I calculated the density of states near the Fermi level and mean nearest-neighbour distance of 10 crystals of space group C222 with r2SCAN, using VASP 6.6.1, and the values are collected in the table below.

```
crystal,DOS within 0.2 eV of the Fermi level (states/eV per atom),mean nearest-neighbour distance (Å)
NiAgSn8,0.386,2.724
GaInSb2,0.365,2.904
NiCuSn8,0.364,2.716
NiAuSn8,0.362,2.725
CoAuSn8,0.352,2.698
Ta3Si2Ge4,0.348,2.602
Ti2NbGe6,0.317,2.660
Ti2TaSi6,0.278,2.557
HfMo2Si6,0.226,2.550
ZrTa2Si6,0.210,2.588
```

I get the highest density of states near the Fermi level for NiAgSn8 (0.386 states/eV per atom) and the lowest density of states near the Fermi level for ZrTa2Si6 (0.210 states/eV per atom). I see a general trend: a higher density of states near the Fermi level usually comes with a larger mean nearest-neighbour distance. NiAgSn8 and GaInSb2 don't fit the trend. Although NiAgSn8 has the higher density of states near the Fermi level (0.386 states/eV per atom versus 0.365 states/eV per atom), its mean nearest-neighbour distance is smaller: 2.724 Å against 2.904 Å. Among the 4 crystals that contain silicon, the mean density of states near the Fermi level is 0.266 states/eV per atom, compared with 0.358 states/eV per atom for the remaining ones.